### Crystals that contain magnesium and their density and volume per atom

Below you'll find density and volume per atom for 10 crystals that contain magnesium. These are calculated values. I used VASP 6.6.1 with PBE. I didn't calculate the mean atomic mass. It's taken from the formula of each crystal.

```
crystal      structure  density (g/cm³)  volume per atom (Å³)  mean atomic mass (u)
MgH2              Pnnm            1.427                 10.21                     9
Mg2SnO3           R-3m            5.072                 11.75                    36
Mg2B3            P-3m1            2.155                 12.49                    16
MgNi2S3         I4/mmm            4.467                 14.74                    40
Mg3B             Fm-3m            2.079                 16.72                    21
MgZn2S3           P3m1            3.289                 21.14                    42
Mg5Te3            Pmmm            4.156                 25.19                    63
KMg6Zn            Amm2            2.042                 25.45                    31
MgZnBeCdTe4         P1            4.940                 30.32                    90
RbMg            P6/mmm            1.319                 69.08                    55
```

Crystals with a higher mean atomic mass mostly have a larger volume per atom as well. It's a tendency, not a rule. The trend breaks for Mg2SnO3 and Mg3B. Their mean atomic masses are 36 u and 21 u, their volumes per atom 11.75 Å³ and 16.72 Å³. So Mg2SnO3 has the higher mean atomic mass but a smaller volume per atom. Another case is MgNi2S3 against KMg6Zn. With 40 u against 31 u, MgNi2S3 has the higher mean atomic mass. Even so, its volume per atom is smaller: 14.74 Å³ for MgNi2S3 and 25.45 Å³ for KMg6Zn.